Calculated band gap and density for 7 crystals of space group Fmm2 that contain selenium follow. Method: r2SCAN, program: VASP 6.6.1. Mean atomic mass is not a calculated result. It follows from the formula.

| crystal | mean atomic mass (u) | band gap (eV) | density (g/cm³) |
|---|---|---|---|
| Li2NbSe2 | 52.95 | 0.000 | 4.255 |
| Ga4TeSeS2 | 68.70 | 0.250 | 4.632 |
| In4TeSeS2 | 91.25 | 0.217 | 5.265 |
| CdAg2SnSe2S2 | 83.62 | 0.319 | 5.296 |
| Cs4Si3Se3 | 85.28 | 0.000 | 3.698 |
| Al4TeSeS2 | 47.33 | 0.000 | 3.148 |
| Tl4Se3S | 135.81 | 0.455 | 7.839 |

In the series Al4TeSeS2 0.000 eV, Ga4TeSeS2 0.250 eV, In4TeSeS2 0.217 eV, band gap goes up at some steps and down at others. Band gap and density tend to rise together: where band gap is larger, density is usually higher. Ga4TeSeS2 and In4TeSeS2 go against this tendency. Ga4TeSeS2 has the larger band gap (0.250 eV against 0.217 eV), yet its density is lower: 4.632 g/cm³ against 5.265 g/cm³.